# Effective electron mass, band gap, lattice parameter b and mean nearest-neighbour distance of crystals of space group Pmn2_1: calculated values

Below are 6 crystals of space group Pmn2_1. Their effective electron mass, band gap, lattice parameter b and mean nearest-neighbour distance were computed at the HSE06 level with the unnamed code.

| crystal | electron mass (mₑ) | band gap (eV) | b (Å) | mean nearest-neighbour distance (Å) |
|---|---|---|---|---|
| FeAg2GeSe4 | 0.13 | 1.1 | 7.3519 | 2.449 |
| YScO3 | 0.68 | 3.7 | 6.0496 | 2.166 |
| ScInO3 | 0.36 | 3.9 | 6.1062 | 2.142 |
| GdYSc2O6 | 1.76 | 6.2 | 5.7161 | 2.118 |
| ScGaO3 | 0.87 | 4.8 | 5.6223 | 1.945 |
| IrGeP | 0.65 | 0.5 | 5.3796 | 2.349 |

The effective electron mass and the mean nearest-neighbour distance are roughly opposed here. A larger effective electron mass generally comes with a smaller mean nearest-neighbour distance. An exception to the trend: YScO3 has a larger effective electron mass than ScInO3 (0.68 mₑ against 0.36 mₑ), but a larger mean nearest-neighbour distance (2.166 Å against 2.142 Å). Of all the crystals, GdYSc2O6 has the largest effective electron mass, with 1.76 mₑ. At the other end stands FeAg2GeSe4, with 0.13 mₑ.